## Table of density, band gap and effective electron mass for crystals of space group Amm2

For 12 crystals of space group Amm2, density, band gap and effective electron mass were computed using LDA in SIESTA, and the results are collected below.

| crystal | density (g/cm³) | band gap (eV) | electron mass (mₑ) |
|---|---|---|---|
| Zr3GeO8 | 6.151 | 2.39 | 0.74 |
| CaZn3O4 | 4.808 | 1.38 | 0.24 |
| SrCaTi2O6 | 4.680 | 1.94 | 0.55 |
| Al4As3P | 3.424 | 1.21 | 0.30 |
| Zr3TiO8 | 5.911 | 2.70 | 1.12 |
| Ba2ZrTiO6 | 6.266 | 2.63 | 0.62 |
| NbSb2AsO10 | 4.482 | 1.17 | 0.44 |
| Mg7PbTe2Se6 | 3.988 | 1.85 | 0.67 |
| Nb2SbO7F | 5.499 | 0.61 | 0.52 |
| Cd2Pb2TeSeS2 | 6.291 | 0.57 | 0.36 |
| MgCd3Se2S2 | 4.861 | 1.19 | 0.12 |
| NaLiMg2F6 | 3.212 | 7.01 | 0.56 |

The effective electron mass ranges from 0.12 mₑ for MgCd3Se2S2 to 1.12 mₑ for Zr3TiO8. Crystals with a larger effective electron mass mostly have a larger band gap as well, though not in every case. Not every pair fits. Nb2SbO7F has 0.52 mₑ for the effective electron mass and CaZn3O4 has 0.24 mₑ, but the band gap of Nb2SbO7F (0.61 eV) is smaller than that of CaZn3O4 (1.38 eV). Compare Zr3GeO8 with NaLiMg2F6 as well. The effective electron mass of Zr3GeO8 is larger (0.74 mₑ vs 0.56 mₑ), while the band gap of Zr3GeO8 is smaller (2.39 eV vs 7.01 eV). As a rule, LDA underestimates band gaps compared with measurement.